Results for point defects in crystals that contain niobium: gap between filled and empty levels and distance to the site's neighbours

The table below lists the gap between filled and empty levels and distance to the site's neighbours of 9 point defects in crystals that contain niobium. All values were calculated with r2SCAN in the unnamed code.

<table>
<tr><th>crystal</th><th>crystal structure</th><th>defect</th><th>gap between filled and empty levels (eV)</th><th>mean distance to neighbours (Å)</th></tr>
<tr><td>Nb2FePtSn2</td><td>I-42d</td><td>P-doped, cell of 24 atoms</td><td>0.000</td><td>2.7780</td></tr>
<tr><td>Ba3Nb2O8</td><td>R-3m</td><td>Ta-doped, cell of 26 atoms</td><td>5.264</td><td>1.8500</td></tr>
<tr><td>NaLiNb2O6</td><td>R3</td><td>F-doped, cell of 40 atoms</td><td>0.000</td><td>2.2414</td></tr>
<tr><td>Ba2LaNbO6</td><td>C2/m</td><td>16.7% Sn</td><td>0.000</td><td>2.0756</td></tr>
<tr><td>ScNbO4</td><td>P2/c</td><td>Y-doped, cell of 24 atoms</td><td>4.012</td><td>2.2490</td></tr>
<tr><td>NbGaO4</td><td>C2/m</td><td>Al-doped, cell of 36 atoms</td><td>4.034</td><td>1.9213</td></tr>
<tr><td>TaNbAl2O8</td><td>Pnc2</td><td>W-doped, cell of 48 atoms</td><td>0.233</td><td>1.9803</td></tr>
<tr><td>Nb2O5</td><td>C2/c</td><td>8.33% V</td><td>2.576</td><td>1.9302</td></tr>
<tr><td>TaNb2N3</td><td>Cm</td><td>Mo-doped, cell of 36 atoms</td><td>0.000</td><td>2.2228</td></tr>
</table>

On the whole, the crystals with the larger distance to the site's neighbours are those with the smaller gap between filled and empty levels. Y-doped ScNbO4 and Ba2LaNbO6 with 16.7% Sn form an exception. The distance to the site's neighbours of Y-doped ScNbO4 (2.2490 Å) is larger than that of Ba2LaNbO6 with 16.7% Sn (2.0756 Å). Even so, the gap between filled and empty levels of Y-doped ScNbO4 (4.012 eV) is larger than that of Ba2LaNbO6 with 16.7% Sn (0.000 eV). F-doped NaLiNb2O6 and Y-doped ScNbO4 match closely in distance to the site's neighbours, at 2.2414 Å and 2.2490 Å respectively. Their gaps between filled and empty levels, 0.000 eV and 4.012 eV, do not.